# Elastic constant C33, band gap and elastic constant C12 for crystals that contain chlorine

SIESTA calculations with PW91 gave the elastic constant C33, band gap and elastic constant C12 of the 7 crystals that contain chlorine tabulated below.

```
crystal,C33 (GPa),band gap (eV),C12 (GPa)
ZnCdAsCl (P-6m2),106.52,0.00,59.77
MgCdAsCl (P-6m2),106.50,0.00,44.79
Sc2PCl3 (P4/mmm),190.56,0.00,25.82
Ba3In2Cl2O5 (I4/mmm),78.03,1.36,78.55
RbAgCl2 (P-3m1),52.87,2.66,22.76
KAgCl2 (P-3m1),52.63,2.75,23.95
Na3BrCl2 (P-6m2),56.22,3.99,18.65
```

The elastic constant C33 is highest for Sc2PCl3 and lowest for KAgCl2, at 190.56 GPa and 52.63 GPa. As a rule, the band gap is smaller where the elastic constant C33 is higher. Na3BrCl2 and RbAgCl2 run against the tendency. Na3BrCl2 has the higher elastic constant C33, 56.22 GPa against 52.87 GPa, yet the larger band gap, 3.99 eV against 2.66 eV.